Calculated volume per atom and density for crystals with the rock-salt structure

We use VASP to calculate, with PBE, the volume per atom and density of 16 crystals with the rock-salt structure. The table collects the results. Unlike the other columns, the mean atomic mass is not a calculated result but follows from the formula.

```
crystal	mean atomic mass (u)	volume per atom (Å³)	density (g/cm³)
PtSb	158	21.20	12.4
EuIr	172	24.18	11.8
HfB	95	14.15	11.1
PdRh	105	17.04	10.2
SbC	67	14.61	7.6
SnSb	120	29.62	6.7
GaC	41	10.64	6.4
LaH	70	18.23	6.4
KPt	117	33.73	5.8
BSe	45	12.94	5.8
ZrB	51	14.77	5.7
SbBr	101	31.32	5.3
ZnBr	73	24.99	4.8
TiB	29	11.64	4.2
MgSe	52	20.84	4.1
YBe	49	23.02	3.5
```

- On the whole, the crystals with the higher mean atomic mass also have the larger volume per atom.
- HfB and YBe break the tendency. The mean atomic mass is higher for HfB (95 u, against 49 u), while the volume per atom is smaller for HfB (14.15 Å³, against 23.02 Å³).
- The series TiB 11.64 Å³, ZrB 14.77 Å³, HfB 14.15 Å³ changes one element down a group, and the volume per atom goes up at some steps and down at others.
- The volume per atom is largest for KPt and smallest for GaC: 33.73 Å³ against 10.64 Å³.
- Splitting the table, we find a mean volume per atom of 13.38 Å³ among the 4 crystals that contain boron and 22.45 Å³ among the remaining ones.